### Results for crystals of space group P4/mmm: band gaps

This table gives the band gaps for 11 crystals of space group P4/mmm. The values come from calculations with HSE06, done in VASP 6.6.1. The mean atomic mass is not a result of the calculations. It follows from the formula.

<table>
<tr><th>crystal</th><th>mean atomic mass (u)</th><th>band gap (eV)</th></tr>
<tr><td>Sr2SO</td><td>56</td><td>3.38</td></tr>
<tr><td>GaAs</td><td>72</td><td>0.00</td></tr>
<tr><td>GePbS2</td><td>86</td><td>0.03</td></tr>
<tr><td>Li2BrF</td><td>28</td><td>6.80</td></tr>
<tr><td>Sn2TeSe</td><td>111</td><td>0.21</td></tr>
<tr><td>KScS2</td><td>37</td><td>0.88</td></tr>
<tr><td>CuAu</td><td>130</td><td>0.00</td></tr>
<tr><td>ScAlN2</td><td>25</td><td>1.83</td></tr>
<tr><td>Sr2SeO</td><td>68</td><td>3.10</td></tr>
<tr><td>Li2ClF</td><td>17</td><td>8.06</td></tr>
<tr><td>Sn2TeS</td><td>99</td><td>0.37</td></tr>
</table>

In most cases, a higher mean atomic mass goes with a smaller band gap. The tendency fails for Sn2TeSe and GaAs. Of the two, Sn2TeSe has the higher mean atomic mass, with 111 u against 72 u. But the band gap of Sn2TeSe is larger: 0.21 eV against 0.00 eV.